Table of effective hole mass and minimum direct gap for crystals of three elements

Below are calculated values of effective hole mass and minimum direct gap for 9 crystals of three elements. All calculations used TPSS in VASP 6.6.1.

```
crystal   structure  hole mass (mₑ)  minimum direct gap (eV)
MgSiO3          R3c           1.789                      5.6
PbSO3        P2_1/m           2.256                      3.4
Ga3B2N5       I-4m2           0.496                      2.7
AlGaO3          R3m           0.760                      2.7
Sc5AlN6         R32           0.383                      1.7
HfGeO4         Cmmm           1.672                      1.6
Sc5InN6       P-6m2           0.301                      1.4
Mg4Ta2S9      P-3c1           0.580                      1.2
WMoO6          P4/n           2.620                      0.5
```

The minimum direct gap is largest for MgSiO3, at 5.6 eV, and smallest for WMoO6, at 0.5 eV. The minimum direct gap does not follow the effective hole mass in any clear way here.